# Calculated band gap and mean nearest-neighbour distance for crystals of space group I4mm that contain oxygen

The numbers below are calculated, not measured: band gap and mean nearest-neighbour distance for 9 crystals of space group I4mm that contain oxygen, obtained with PBEsol in Quantum ESPRESSO 7.5.

| crystal | band gap (eV) | mean nearest-neighbour distance (Å) |
|---|---|---|
| TiNbPb2O6 | 0.0 | 2.122 |
| BaSrTi2O6 | 1.8 | 2.078 |
| ZrHfTi2Pb4O12 | 2.4 | 2.037 |
| BaTiCuO4 | 0.0 | 2.032 |
| LaMgScO4 | 2.7 | 1.972 |
| TaNbO5 | 1.3 | 1.904 |
| ZrWO5 | 1.4 | 1.872 |
| RuWO5 | 0.0 | 1.851 |
| TaVO5 | 0.2 | 1.797 |

If you compare the band gap column with the mean nearest-neighbour distance column, there is no clear pattern between them in this set.

As a rule, band gaps from PBEsol come out smaller than those found by measurement. These numbers do not show which of the crystals can be made. Some of them have so far only been described on paper.